Distance to the site's neighbours, density of states near the Fermi level and substitution energy across a set of hafnium-doped crystals

We have now calculated the distance to the site's neighbours, density of states near the Fermi level and substitution energy for 13 hafnium-doped crystals, using PBEsol in Quantum ESPRESSO 7.5, and the results are collected in the table.

```
crystal    crystal structure                      defect  mean distance to neighbours (Å)  DOS within 0.4 eV of the Fermi level (states/eV per atom)  substitution energy (eV)
TiC                rock salt  Hf-doped, cell of 32 atoms                           2.2069                                                        0.2                      0.28
YCuAsP                P4/nmm  Hf-doped, cell of 32 atoms                           2.9208                                                        0.2                      0.98
Zr4AlPb                P-6m2  Hf-doped, cell of 36 atoms                           3.0809                                                        0.8                      0.28
Ti5Si3              P6_3/mcm  Hf-doped, cell of 48 atoms                           2.6526                                                        0.7                      0.71
TiTaNb2C2               P3m1  Hf-doped, cell of 24 atoms                           2.2401                                                        0.6                      0.06
WMo2                  I4/mmm  Hf-doped, cell of 27 atoms                           2.7647                                                        0.6                     -0.53
WSiGe                   I4mm  Hf-doped, cell of 27 atoms                           2.7075                                                        0.2                     -0.50
ZrV2             cubic Laves  Hf-doped, cell of 24 atoms                           3.0257                                                        1.8                     -0.06
ZrAl3                 I4/mmm  Hf-doped, cell of 32 atoms                           2.8843                                                        0.3                      0.39
Ti3Pt                  Pm-3n  Hf-doped, cell of 32 atoms                           2.9351                                                        1.1                      0.26
Ti                       fcc  Hf-doped, cell of 27 atoms                           2.9131                                                        1.6                      0.21
TiTaMo2              Heusler  Hf-doped, cell of 32 atoms                           2.7822                                                        1.1                      0.27
YSc2N3                 P-3m1  Hf-doped, cell of 36 atoms                           2.2351                                                        0.1                     -1.27
```

Knowing the substitution energy of a crystal in this table tells us little about its distance to the site's neighbours.

The defects are neutral, and their energies are for atoms exchanged with the pure elements.